The table below lists the density of states near the Fermi level and work function of 18 films with (100) faces that contain cobalt, as calculated with PBE in VASP.

| crystal | crystal structure | film | DOS within 0.2 eV of the Fermi level (states/eV per atom) | work function (eV) |
|---|---|---|---|---|
| CoNi2Si6(100) | Immm | 3.8 Å | 0.346 | 4.6 |
| CoNiRuSi6(100) | Imm2 | 5.7 Å | 0.398 | 4.8 |
| Al6Co(100) | – | 9 Å, Al at the surface | 0.471 | 4.1 |
| MnCoB2(100) | Pmn2_1 | 6.0 Å | 0.510 | 4.9 |
| SrCoNiAs2(100) | I-4m2 | 6.0 Å | 0.520 | 3.8 |
| CoAuGe2(100) | Pmn2_1 | 5.5 Å | 0.601 | 4.5 |
| CoNiSi2(100) | P2_1 | 8.9 Å | 0.602 | 4.9 |
| SrCo2SeC(100) | I4mm | 5.4 Å | 0.627 | 3.4 |
| BaCoCuAs2(100) | I-4m2 | 6.2 Å | 0.651 | 3.1 |
| CoSbS(100) | Pmn2_1 | 9.1 Å | 0.718 | 4.8 |
| YCoCuP2(100) | I-4m2 | 5.8 Å | 0.740 | 4.1 |
| LuMnCoSi2(100) | I-4m2 | 3.9 Å | 0.796 | 4.0 |
| Fe7Co2C3(100) | – | 8 Å, Co at the surface | 0.904 | 4.3 |
| FeCo(100) | C2/m | 8.5 Å | 0.924 | 4.1 |
| Co2Si(100) | Pnma | 9.8 Å | 1.052 | 4.4 |
| Al2CoCuRu2(100) | Cmmm | 8.2 Å | 1.093 | 4.6 |
| Fe2CoNi3(100) | C2 | 6.1 Å | 1.161 | 4.9 |
| Co3Ag(100) | I4/mmm | 5.5 Å | 1.419 | 4.6 |

In this table, density of states near the Fermi level and work function show no clear relation to each other. With density of states near the Fermi level values of 0.510 states/eV per atom and 0.520 states/eV per atom, MnCoB2(100) and SrCoNiAs2(100) are close in this respect, but their work function values of 4.9 eV and 3.8 eV set them clearly apart. For the 3 entries that contain copper, the work function averages 3.9 eV, compared with 4.4 eV for all other entries.